### Films that contain calcium: mean nearest-neighbour distance and surface energy

The mean nearest-neighbour distance and surface energy shown below were not measured but calculated, with PET-OMat-S in UPET, for 12 films that contain calcium.

| crystal | crystal structure | film | mean nearest-neighbour distance (Å) | surface energy (J/m²) |
|---|---|---|---|---|
| Cs2CaZnBr6(110) | Fm-3m | 11.8 Å | 2.8332 | 0.18 |
| CaMg(11-20) | R-3m | 11.1 Å | 3.3544 | 0.42 |
| Ca2CdPd(010) | Amm2 | 4.2 Å | 2.8537 | 0.52 |
| Ca2N(11-20) | R-3m | 7.1 Å | 2.2321 | 0.64 |
| Ca2Y2As2C(11-20) | P-6m2 | 10.4 Å | 2.6080 | 0.71 |
| Ca3SeS2(11-20) | P-6m2 | 10.0 Å | 2.7584 | 0.74 |
| CaMgSi2Ge2(11-20) | R3m | 7.7 Å | 2.5720 | 0.80 |
| CaSi(001) | Cmcm | 9.7 Å | 2.7458 | 0.84 |
| CaCoNiAs2(100) | I-4m2 | 6.0 Å | 2.4219 | 0.92 |
| CaCuP(11-20) | P6_3/mmc | 4.0 Å | 2.4192 | 1.02 |
| CaFe2As2(101) | I4/mmm | 7.4 Å | 2.4543 | 1.04 |
| CaCoNiP2(100) | I-4m2 | 3.8 Å | 2.2779 | 1.10 |

Of all the crystals listed, CaCoNiP2(100) has the highest surface energy (1.10 J/m²) and Cs2CaZnBr6(110) the lowest (0.18 J/m²). There is a clear inverse trend between the mean nearest-neighbour distance and the surface energy. On the whole, the crystals with a larger mean nearest-neighbour distance show a lower surface energy. An exception can be found in CaSi(001) and Ca2N(11-20). With 2.7458 Å, CaSi(001) has a larger mean nearest-neighbour distance than Ca2N(11-20) with 2.2321 Å, yet its surface energy (0.84 J/m²) is higher than the surface energy of Ca2N(11-20) (0.64 J/m²).